### Calculated defect formation energy, outward shift of the neighbours and maximum shift of a host atom for point defects in crystals that contain zirconium

Calculations with PET-OMat-S in UPET gave defect formation energy, outward shift of the neighbours and maximum shift of a host atom for 12 point defects in crystals that contain zirconium, as tabulated below.

```json
[
  {"crystal": "Zr3HfN4", "crystal structure": "I4/mmm", "defect": "Zr-on-Hf antisite, cell of 32 atoms", "defect formation energy (eV)": -0.04, "mean outward shift of neighbours (Å)": 0.041, "max. shift of a host atom (Å)": 0.0},
  {"crystal": "ZrTi2N3", "crystal structure": "P-3m1", "defect": "Zr-on-Ti antisite, cell of 24 atoms", "defect formation energy (eV)": 0.15, "mean outward shift of neighbours (Å)": 0.055, "max. shift of a host atom (Å)": 0.1},
  {"crystal": "ZrHfSe4", "crystal structure": "R-3m", "defect": "Se vacancy (next to 1 Hf, 3 Se and 3 Zr), cell of 23 atoms", "defect formation energy (eV)": 0.50, "mean outward shift of neighbours (Å)": -0.195, "max. shift of a host atom (Å)": 0.7},
  {"crystal": "ZrW2", "crystal structure": "cubic Laves", "defect": "W-on-Zr antisite, cell of 24 atoms", "defect formation energy (eV)": 1.14, "mean outward shift of neighbours (Å)": -0.024, "max. shift of a host atom (Å)": 0.0},
  {"crystal": "Zr2Nb3SiCN3", "crystal structure": "Cm", "defect": "Nb vacancy (5-fold site), cell of 29 atoms", "defect formation energy (eV)": 1.33, "mean outward shift of neighbours (Å)": 0.068, "max. shift of a host atom (Å)": 0.2},
  {"crystal": "ZrSi2Ge3N8", "crystal structure": "R-3m", "defect": "N vacancy (next to 3 Ge and 1 Si), cell of 27 atoms", "defect formation energy (eV)": 2.18, "mean outward shift of neighbours (Å)": 0.271, "max. shift of a host atom (Å)": 1.1},
  {"crystal": "Zr3Si3N8", "crystal structure": "R3", "defect": "N vacancy (next to 2 Si), cell of 27 atoms", "defect formation energy (eV)": 3.36, "mean outward shift of neighbours (Å)": 0.098, "max. shift of a host atom (Å)": 0.2},
  {"crystal": "ZrRuO4", "crystal structure": "Cmmm", "defect": "Ru vacancy, cell of 23 atoms", "defect formation energy (eV)": 3.79, "mean outward shift of neighbours (Å)": 0.221, "max. shift of a host atom (Å)": 0.3},
  {"crystal": "ZrHf2TeSe5", "crystal structure": "–", "defect": "Zr-on-Se antisite (site 4 of 5), sheet, cell of 27 atoms", "defect formation energy (eV)": 4.37, "mean outward shift of neighbours (Å)": 0.124, "max. shift of a host atom (Å)": 0.2},
  {"crystal": "Zr3Ta2C5", "crystal structure": "R-3m", "defect": "Zr vacancy (site 2 of 2), cell of 29 atoms", "defect formation energy (eV)": 6.20, "mean outward shift of neighbours (Å)": 0.061, "max. shift of a host atom (Å)": 0.1},
  {"crystal": "ZrO2", "crystal structure": "I4_1/amd", "defect": "Zr vacancy, cell of 29 atoms", "defect formation energy (eV)": 17.24, "mean outward shift of neighbours (Å)": 0.211, "max. shift of a host atom (Å)": 0.4},
  {"crystal": "ZrSiO4", "crystal structure": "I4_1/amd", "defect": "Zr vacancy, cell of 35 atoms", "defect formation energy (eV)": 17.62, "mean outward shift of neighbours (Å)": 0.141, "max. shift of a host atom (Å)": 0.2}
]
```

Outward shift of the neighbours and defect formation energy tend to rise together: where outward shift of the neighbours is larger, defect formation energy is usually higher. The tendency does not hold for the N vacancy in ZrSi2Ge3N8 and the Zr vacancy in Zr3Ta2C5. With outward shift of the neighbours values of 0.271 Å and 0.061 Å, the defect formation energy of the N vacancy in ZrSi2Ge3N8 is lower: 2.18 eV against 6.20 eV. The highest defect formation energy in the table belongs to the Zr vacancy in ZrSiO4 at 17.62 eV, the lowest to the Zr-on-Hf antisite in Zr3HfN4 at -0.04 eV.

Only neutral defects are considered. The atoms involved are exchanged with the pure elements.